**Crystals of space group Cmm2 that contain carbon: lattice parameter c, mean nearest-neighbour distance, Young's modulus and bulk modulus**

The table gives lattice parameter c, mean nearest-neighbour distance, Young's modulus and bulk modulus for 6 crystals of space group Cmm2 that contain carbon, calculated with MACE-MPA-0 in MACE.

```
crystal    c (Å)  mean nearest-neighbour distance (Å)  Young's modulus (GPa)  bulk modulus (GPa)
Ti2Cr2CN3   5.80                                2.020                  312.1              224.69
Si5Sn2C     5.71                                2.197                   64.1               65.82
NbW2MoC4    5.09                                2.199                  451.4              403.92
Ti2NbMoC4   5.22                                2.209                  194.1              307.12
Ta2NbMoC4   5.23                                2.246                  287.4              334.61
Hf2NbMoC4   5.35                                2.253                  158.0              275.66
```

The largest lattice parameter c is that of Ti2Cr2CN3, at 5.80 Å, and the smallest is that of NbW2MoC4, at 5.09 Å. As a rule, though not in every case, the crystals with a larger lattice parameter c have a lower bulk modulus. An exception is Ti2Cr2CN3. Its lattice parameter c, 5.80 Å, is larger than that of Si5Sn2C, 5.71 Å, but its bulk modulus, 224.69 GPa, is higher than the 65.82 GPa of Si5Sn2C.